Here we compare 9 crystals of space group C2/m in terms of their volume per atom, formation energy and density. The values were computed with PBE, using CP2K 2026.2.

```json
[
  {"crystal": "IrTe2", "volume per atom (Å³)": 25.308, "formation energy (eV/atom)": -0.18, "density (g/cm³)": 9.786},
  {"crystal": "Hf4CdPt", "volume per atom (Å³)": 20.690, "formation energy (eV/atom)": -0.39, "density (g/cm³)": 13.663},
  {"crystal": "TaAs2", "volume per atom (Å³)": 18.336, "formation energy (eV/atom)": -0.48, "density (g/cm³)": 9.986},
  {"crystal": "Hf2V2WMo", "volume per atom (Å³)": 17.279, "formation energy (eV/atom)": -0.13, "density (g/cm³)": 11.831},
  {"crystal": "HfWO5", "volume per atom (Å³)": 14.170, "formation energy (eV/atom)": -2.80, "density (g/cm³)": 7.405},
  {"crystal": "LuScN2", "volume per atom (Å³)": 12.527, "formation energy (eV/atom)": -1.91, "density (g/cm³)": 8.217},
  {"crystal": "NbAlO4", "volume per atom (Å³)": 12.131, "formation energy (eV/atom)": -2.81, "density (g/cm³)": 4.195},
  {"crystal": "TaNbC2", "volume per atom (Å³)": 11.242, "formation energy (eV/atom)": -0.66, "density (g/cm³)": 11.000},
  {"crystal": "ZrHfTi2N4", "volume per atom (Å³)": 10.750, "formation energy (eV/atom)": -1.81, "density (g/cm³)": 8.138}
]
```

The formation energy spans a range from -2.81 eV/atom for NbAlO4 to -0.13 eV/atom for Hf2V2WMo. On the whole, the density is higher in crystals whose formation energy is higher, although not in every case. The tendency breaks down for IrTe2 and TaNbC2: IrTe2 has the higher formation energy of the two (-0.18 eV/atom against -0.66 eV/atom), yet its density (9.786 g/cm³) is lower than that of TaNbC2 (11.000 g/cm³).